Here are 10 crystals of three elements, each with its Fermi velocity and net spin moment per atom. The numbers come from calculations with PW91, run in SIESTA 5.4.2.

| crystal | structure | mean Fermi velocity (×10⁵ m/s) | net moment per atom (μB) |
|---|---|---|---|
| MnNiSb | half-Heusler | 7.545 | 1.339 |
| Co2NiPt | P3m1 | 3.513 | 1.135 |
| Mn2PI | P-6m2 | 2.939 | 2.055 |
| CrTlS2 | R3m | 2.470 | 0.722 |
| Co2NiIr | Pmmm | 2.442 | 1.092 |
| Co2AuSn | P-6m2 | 2.441 | 0.646 |
| Fe2PI | P-6m2 | 2.309 | 1.150 |
| TaCrN2 | Imm2 | 2.160 | 0.207 |
| Nb2AlCo | F-43m | 2.095 | 0.468 |
| CoMoSi | half-Heusler | 1.827 | 0.259 |

There is a clear tendency here. The net spin moment per atom is usually larger when the Fermi velocity is higher. Compare CrTlS2 with Fe2PI. The Fermi velocity is 2.470 ×10⁵ m/s for CrTlS2 and 2.309 ×10⁵ m/s for Fe2PI. The net spin moment per atom is 0.722 μB for CrTlS2 and 1.150 μB for Fe2PI. So CrTlS2 has the higher Fermi velocity but the smaller net spin moment per atom. The net spin moment per atom spans a range from 0.207 μB for TaCrN2 to 2.055 μB for Mn2PI.